# Table of calculated defect formation energy, gap between filled and empty levels and maximum atomic spin moment: point defects in crystals that contain cadmium

For 6 point defects in crystals that contain cadmium, the defect formation energy, gap between filled and empty levels and maximum atomic spin moment were calculated with PBE, using GPAW. The results are given in the table below.

| crystal | crystal structure | defect | defect formation energy (eV) | gap between filled and empty levels (eV) | max. spin moment of an atom (μB) |
|---|---|---|---|---|---|
| MgCdSn2O6 | R3 | Sn vacancy (site 2 of 2), cell of 39 atoms | 10.22 | 0.000 | 0.4 |
| Mg2Zn2CdO5 | R3m | Mg vacancy (site 1 of 2), cell of 29 atoms | 8.17 | 0.000 | 0.3 |
| Mg3Cd3SeS5 | P3m1 | Mg vacancy (next to 1 S and 3 Se), cell of 35 atoms | 5.23 | 0.000 | 0.2 |
| Ta2Cd2O7 | Fd-3m | Cd vacancy, cell of 43 atoms | 4.93 | 0.000 | 0.4 |
| CdAg2O4 | I4_1/amd | Ag vacancy, cell of 27 atoms | 3.80 | 0.000 | 0.3 |
| CaCdH4O4 | – | H vacancy (site 1 of 2), sheet, cell of 19 atoms | 2.87 | 0.318 | 0.5 |

In most cases, a higher defect formation energy goes together with a smaller gap between filled and empty levels. At the upper end of the defect formation energy values is the Sn vacancy in MgCdSn2O6, with 10.22 eV. At the lower end is the H vacancy in CaCdH4O4, with 2.87 eV.

The energies listed assume neutral defects and atoms exchanged with the pure elements.